This table collects calculated density and lattice parameter a for 8 crystals of space group P-43m. The calculations were carried out in VASP with BEEF-vdW. Unlike the other columns, the mean atomic mass comes straight from the formula rather than from the calculations.

\begin{tabular}{lrrr}
\hline
crystal & density (g/cm³) & mean atomic mass (u) & a (Å) \\
\hline
Cu3AsS4 & 4.25 & 49 & 5.3603 \\
MgZn7Si4 & 4.58 & 50 & 5.9956 \\
TaSi3Ge4 & 4.91 & 69 & 5.7272 \\
Zn3GaN4 & 5.42 & 40 & 4.6199 \\
ZnGa3N4 & 5.69 & 41 & 4.5858 \\
Ta3SiGe4 & 7.17 & 108 & 5.8445 \\
Ti4Pd3PtGe4 & 7.69 & 83 & 5.9910 \\
Ti4PdPt3Ge4 & 9.01 & 98 & 6.0020 \\
\hline
\end{tabular}

The lattice parameter a is largest for Ti4PdPt3Ge4, at 6.0020 Å, and smallest for ZnGa3N4, at 4.5858 Å. Crystals whose lattice parameter a is larger mostly turn out to have a higher mean atomic mass as well. MgZn7Si4 and Ta3SiGe4 are a case where the tendency fails, since MgZn7Si4 has the larger lattice parameter a (5.9956 Å compared with 5.8445 Å) but a mean atomic mass that is lower (50 u compared with 108 u).